Films that contain oxygen, calculated band gap and electron affinity

The table holds band gap and electron affinity for 15 films that contain oxygen. The values come from PBE calculations run in VASP 6.6.1.

```
crystal           crystal structure                   film  band gap (eV)  electron affinity (eV)
MgSiO3(100)                    C2/m                 18.8 Å          4.370                   3.336
LuAlO3(11-20)                   R3c                 10.5 Å          3.707                   2.577
YNbO4(010)                     C2/c                 16.6 Å          3.375                   3.741
LiGeBO4(100)                    I-4                  9.1 Å          3.289                   3.882
La2MgTiO6(010)               P2_1/c                  5.7 Å          3.243                   1.889
LiNbO3(11-20)                   R3c                 10.4 Å          3.144                   3.508
HfTiO4(100)                 P-42_1m                  9.5 Å          2.941                   4.614
TiZnO3(010)                  Pna2_1                  7.6 Å          2.898                   4.168
MgO(110)                zinc blende                 16.3 Å          2.860                   2.656
Al2O3(001)                     C2/m                 22.0 Å          2.802                   3.746
NaLaSeO(11-20)                  R3m                  4.0 Å          2.591                   2.238
Zn6Cd2S7O(11-20)                  –  8 Å, O at the surface          1.945                   4.008
TiSnO4(010)                    Cmmm                 13.4 Å          1.770                   5.495
Rb2O(10-11)                    R-3m                 14.6 Å          0.289                   1.472
InCuO2(11-20)              P6_3/mmc                  5.0 Å          0.269                   4.406
```

No clear link between electron affinity and band gap appears here. The mean band gap is 3.491 eV among the 3 crystals that contain magnesium and 2.418 eV among the rest. Of all entries, MgSiO3(100) has the largest band gap, at 4.370 eV, and InCuO2(11-20) the smallest, at 0.269 eV.